The 6 crystals of space group I-42d in this table are compared by basal-plane phonon-limited hole mobility at 300 K, formation energy and c-axis phonon-limited electron mobility at 300 K. The calculations used r2SCAN and were run in VASP. Mobilities combine HSE06 bands (VASP) with GGA electron–phonon couplings (Quantum ESPRESSO).

| crystal | basal-plane phonon-limited hole mobility at 300 K (cm²/(V s)) | formation energy (eV/atom) | c-axis phonon-limited electron mobility at 300 K (cm²/(V s)) |
|---|---|---|---|
| Al2CS | 57.4 | −0.76 | 325.11 |
| BSi2As | 841.0 | −0.09 | 71.21 |
| Al2CO | 21.8 | −1.47 | 363.66 |
| SiTe2 | 157.5 | −0.09 | 87.13 |
| SiS2 | 23.3 | −0.76 | 154.85 |
| InAlN2 | 32.1 | −0.87 | 636.81 |

Of the crystals in the table, 3 contain silicon. Their mean formation energy is −0.31 eV/atom, against −1.03 eV/atom for the remaining crystals. Crystals with a higher c-axis phonon-limited electron mobility at 300 K tend to have a lower formation energy. InAlN2 and Al2CO run against this tendency. Although the c-axis phonon-limited electron mobility at 300 K of InAlN2 is higher, 636.81 cm²/(V s) as against 363.66 cm²/(V s), its formation energy (−0.87 eV/atom) is higher than that of Al2CO (−1.47 eV/atom).